For 8 crystals of space group P4/mmm that contain ruthenium, the density of states near the Fermi level, basal-plane Drude plasma energy and product of resistivity and mean free path were computed with r2SCAN using the unnamed code, and the results are collected in the following table. These calculations start from structures relaxed with a different method, PBEsol. No calculation is involved in the mean atomic mass, which is determined by the formula.

| crystal | DOS within 0.2 eV of the Fermi level (states/eV per atom) | basal-plane Drude plasma energy (eV) | resistivity × mean free path (×10⁻¹⁶ Ω m²) | mean atomic mass (u) |
|---|---|---|---|---|
| TaNbRu2 | 0.8 | 5.88 | 8.0 | 119 |
| TiTaRu2 | 0.7 | 4.68 | 10.3 | 108 |
| TiNbRu2 | 0.7 | 5.21 | 10.4 | 86 |
| Ta2NbRu3 | 0.7 | 4.89 | 10.9 | 126 |
| Ti2Ru3W | 0.6 | 5.29 | 10.7 | 97 |
| Ti2NbRu3 | 0.5 | 4.60 | 14.9 | 82 |
| CoRuSi2 | 0.4 | 4.87 | 13.0 | 54 |
| NbAlRu2 | 0.3 | 4.44 | 20.4 | 81 |

Of the crystals listed, TaNbRu2 has the highest basal-plane Drude plasma energy, 5.88 eV, and NbAlRu2 has the lowest basal-plane Drude plasma energy, 4.44 eV. An inverse relation between basal-plane Drude plasma energy and product of resistivity and mean free path is observed: a higher basal-plane Drude plasma energy mostly goes with a smaller product of resistivity and mean free path. This does not hold for Ta2NbRu3 compared with TiTaRu2. With a higher basal-plane Drude plasma energy, 4.89 eV versus 4.68 eV, Ta2NbRu3 nonetheless has a larger product of resistivity and mean free path, 10.9 ×10⁻¹⁶ Ω m² versus 10.3 ×10⁻¹⁶ Ω m².